**Table of change in volume per atom and distance to the site's neighbours for point defects in crystals that contain titanium**

Calculations with PBEsol, performed in VASP, yield the change in volume per atom and distance to the site's neighbours of the 18 point defects in crystals that contain titanium listed below.

\begin{tabular}{lrrrr}
\hline
crystal & crystal structure & defect & change in volume (\%) & mean distance to neighbours (Å) \\
\hline
BaTiSe3 & P3m1 & 11.1\% As & -0.3 & 3.01 \\
Ti2InC & P6\_3/mmc & 25\% Ag & -1.6 & 3.00 \\
TiNbRu2 & P4/mmm & 25\% Ag, +1\% biaxial strain in the (001) plane & 0.2 & 2.77 \\
TiAl3CuPt & Amm2 & 16.7\% Zn & 0.5 & 2.75 \\
Ti2SiGe & Pmma & 25\% Sb & 3.7 & 2.72 \\
TiBe12 & I4/mmm & Hf-doped, cell of 52 atoms & 1.1 & 2.70 \\
ZrTiRuN3 & P3m1 & 16.7\% S & 11.4 & 2.69 \\
TiCo & CsCl type & Zr-doped, cell of 32 atoms & 1.4 & 2.63 \\
TiNbPd2Si2 & Pmn2\_1 & 25\% As & 1.4 & 2.61 \\
HfTi6N7 & I4/mmm & 14.3\% S & 10.9 & 2.57 \\
SrTi2PbO6 & P4mm & 16.7\% Cl & 27.1 & 2.37 \\
Y3TiO6 & P-62m & 8.33\% P & 5.3 & 2.29 \\
ZrTi4N5 & R-3m & 20\% B & 3.6 & 2.20 \\
MgZrTiO5 & Amm2 & 5\% N & 0.7 & 2.11 \\
Ti2N2O & Cc & 8.33\% C & 0.7 & 2.11 \\
SrTiO3 & cubic perovskite & 14.3\% In & 3.2 & 2.09 \\
Ti4AlN3 & P6\_3/mmc & 4.17\% Mn & -0.7 & 2.00 \\
ZrTi3O8 & Cmmm & Pd-doped, cell of 24 atoms & 0.3 & 2.00 \\
\hline
\end{tabular}

A relation between the distance to the site's neighbours and the change in volume per atom is not apparent from these data.